Crystals of three elements: computed minimum optical phonon frequency and volume per atom

The minimum optical phonon frequency and volume per atom of 13 crystals of three elements, calculated at the r2SCAN level with the unnamed plane-wave code, are listed in the table. The values of the mean atomic mass are derived from the composition alone and are not results of the calculations.

```
crystal,structure,mean atomic mass (u),min. optical phonon at Γ (cm⁻¹),volume per atom (Å³)
NbGeO4,Cmmm,38.26,137.73,10.5
ErRh3C,Pm-3m,97.60,107.72,14.1
LaCu2Si2,I4/mmm,64.43,92.99,17.0
SrAg2Si2,I4/mmm,71.91,86.63,20.2
LaIrP,I4_1md,120.70,81.92,20.7
LiIn2Sn,Heusler,88.82,69.83,24.9
Ga2AsP,Pm,61.34,63.34,21.5
SrTiO3,P2_1/m,36.70,62.76,16.3
Ba3As2O8,R-3m,53.06,49.69,15.8
In2SbAs,P3m1,106.58,35.65,31.8
Ir3Sn2S2,R-3m,125.46,-37.24,18.1
Cu2AgRu,P4/mmm,84.01,-40.30,13.5
CaCu2P2,I4/mmm,45.82,-65.36,15.5
```

- The minimum optical phonon frequency and the volume per atom of the listed crystals do not appear to be correlated in any clear way.
- The minimum optical phonon frequencies range from -65.36 cm⁻¹ for CaCu2P2 to 137.73 cm⁻¹ for NbGeO4.
- When the crystals are divided according to whether they contain copper, mean minimum optical phonon frequencies of -4.22 cm⁻¹ (for the 3 that do) and 65.80 cm⁻¹ (for the others) are obtained.

The occurrence of negative values among the tabulated phonon frequencies corresponds to imaginary modes, from which it is concluded that the structure is not stable in this form.